This table collects calculated change in volume per atom, substitution energy and distance to the site's neighbours for 11 germanium-doped crystals that contain nitrogen. The calculations were carried out in MACE with MACE-MPA-0.

```
crystal	crystal structure	defect	change in volume (%)	substitution energy (eV)	mean distance to neighbours (Å)
GaAlN2	Pmc2_1	Ge-doped, cell of 32 atoms	0.367	0.9	1.9063
Nb3Ga3N8	Pm	Ge-doped, cell of 28 atoms	-1.115	1.0	1.8861
Ga2InN3	P3m1	Ge-doped, cell of 36 atoms	0.442	1.2	1.9331
Al3Ga2InN6	P3m1	Ge-doped, cell of 36 atoms	0.714	1.2	1.9087
ScGaN2	R-3m	Ge-doped, cell of 28 atoms	0.135	1.5	2.1178
Si3N4	I-43d	Ge-doped, cell of 28 atoms	1.513	2.5	1.8510
SiN2	Pa-3	Ge-doped, cell of 24 atoms	1.855	2.7	1.9580
AlGa2N3	Cmc2_1	Ge-doped, cell of 24 atoms	0.724	3.0	1.9043
Na3BN2	P2_1/c	Ge-doped, cell of 24 atoms	8.114	3.3	1.7982
MoN	P6_3/mmc	Ge-doped, cell of 32 atoms	1.342	3.4	2.3117
Ga6PN5	P3m1	Ge-doped, cell of 36 atoms	4.918	4.0	2.2984
```

The data suggest that the substitution energy tends to increase with the change in volume per atom, even if not every crystal follows this. One exception concerns Ge-doped Si3N4 and Ge-doped AlGa2N3. The change in volume per atom is larger for Ge-doped Si3N4 (1.513 %) than for Ge-doped AlGa2N3 (0.724 %), while the substitution energy of Ge-doped Si3N4, at 2.5 eV, is lower than that of Ge-doped AlGa2N3, at 3.0 eV. Looking at the substitution energy, the two ends of the range are Ge-doped Ga6PN5 at 4.0 eV and Ge-doped GaAlN2 at 0.9 eV.